Table of density of states near the Fermi level and substitution energy for point defects in crystals that contain antimony

Listed are 10 point defects in crystals that contain antimony with their density of states near the Fermi level and substitution energy, each calculated with PBEsol in Quantum ESPRESSO.

```
crystal     crystal structure                      defect  DOS within 0.4 eV of the Fermi level (states/eV per atom)  substitution energy (eV)
In4Sb3As                 P3m1  Ru-doped, cell of 32 atoms                                                       0.18                      1.90
PdSb                NiAs type  Zn-doped, cell of 32 atoms                                                       0.45                      0.83
Ga2InSb2As               P3m1  Pb-doped, cell of 24 atoms                                                       0.15                      0.75
Sb                       R-3m  Cd-doped, cell of 32 atoms                                                       0.32                      0.43
SnSb                rock salt  In-doped, cell of 32 atoms                                                       0.48                      0.20
Ga3SbAsP                 P3m1  Te-doped, cell of 24 atoms                                                       0.15                      0.19
BiSb3                     R3m  Sn-doped, cell of 28 atoms                                                       0.25                     -0.06
MnNiSb           half-Heusler  Pt-doped, cell of 24 atoms                                                       0.30                     -0.26
GeSb2Te4                 R-3m  Br-doped, cell of 28 atoms                                                       0.45                     -0.29
In2SbN                  P-4m2  As-doped, cell of 32 atoms                                                       0.40                     -1.08
```

The substitution energy ranges from -1.08 eV for As-doped In2SbN to 1.90 eV for Ru-doped In4Sb3As. The density of states near the Fermi level does not follow the substitution energy in any clear way here. For the 3 crystals that contain arsenic, the substitution energy averages 0.95 eV. The remaining crystals average -0.03 eV.

Each defect is neutral, and its energy refers to exchange of atoms with the pure elements.